This table holds calculated product of resistivity and mean free path, density and Drude plasma energy for 8 crystals that contain tungsten. The method was r2SCAN, and the program was the unnamed code. The column of mean atomic mass needs no calculation. The formula fixes it.

| crystal | resistivity × mean free path (×10⁻¹⁶ Ω m²) | mean atomic mass (u) | density (g/cm³) | Drude plasma energy (eV) |
|---|---|---|---|---|
| TiW2CN2 (Cm) | 81.8 | 75.93 | 12.57 | 1.59 |
| WMoGe4 (P4/mmm) | 47.7 | 95.05 | 10.49 | 2.44 |
| Ta2WCN2 (Pm) | 31.9 | 97.63 | 14.35 | 3.28 |
| TiWC2 (Pmm2) | 9.7 | 63.93 | 10.00 | 4.28 |
| NbW2CN2 (Amm2) | 12.6 | 83.44 | 13.18 | 4.38 |
| CuIrW2 (Pmm2) | 9.9 | 155.86 | 18.02 | 5.05 |
| WMoC (R3m) | 8.5 | 97.27 | 13.06 | 6.27 |
| WSi (CsCl type) | 4.5 | 105.96 | 12.57 | 8.19 |

Of all entries, CuIrW2 shows the highest density, 18.02 g/cm³. At the other end is TiWC2, with 10.00 g/cm³. In most cases, where the mean atomic mass is higher, the density is higher. Compare WSi and NbW2CN2. WSi has the higher mean atomic mass, 105.96 u against 83.44 u. Its density, 12.57 g/cm³, is still lower than the 13.18 g/cm³ of NbW2CN2. WSi has a higher mean atomic mass than NbW2CN2. Its volume per atom is larger, 14.0 Å³ against 10.5 Å³. Since density is mass over volume per atom, WSi ends up less dense.